## Data on crystals that contain tungsten: Fermi velocity and formation energy

The table lists the Fermi velocity and formation energy of 12 crystals that contain tungsten, calculated with PBE in GPAW.

| crystal | structure | mean Fermi velocity (×10⁵ m/s) | formation energy (eV/atom) |
|---|---|---|---|
| WSi2 | P6/mmm | 8.1 | 0.3428 |
| TiWCN | R3m | 6.1 | −0.6791 |
| PtW3 | Cu3Au type | 6.1 | 0.0021 |
| NbW | Cmme | 5.9 | −0.0384 |
| PtIrW2 | Pmm2 | 5.2 | −0.2724 |
| AgIr2W | P4/mmm | 5.1 | 0.0052 |
| WGe | WC type | 4.8 | 0.2190 |
| RuW3 | P2/m | 4.4 | 0.1447 |
| TiW | Cmmm | 4.0 | −0.0062 |
| CuW | CsCl type | 3.9 | 0.6239 |
| NiW2 | fluorite | 3.5 | 0.7752 |
| ZrWC | P3m1 | 2.1 | −0.3922 |

No clear connection between the formation energy and the Fermi velocity appears in these data. Of all entries, NiW2 has the highest formation energy (0.7752 eV/atom) and TiWCN the lowest (−0.6791 eV/atom).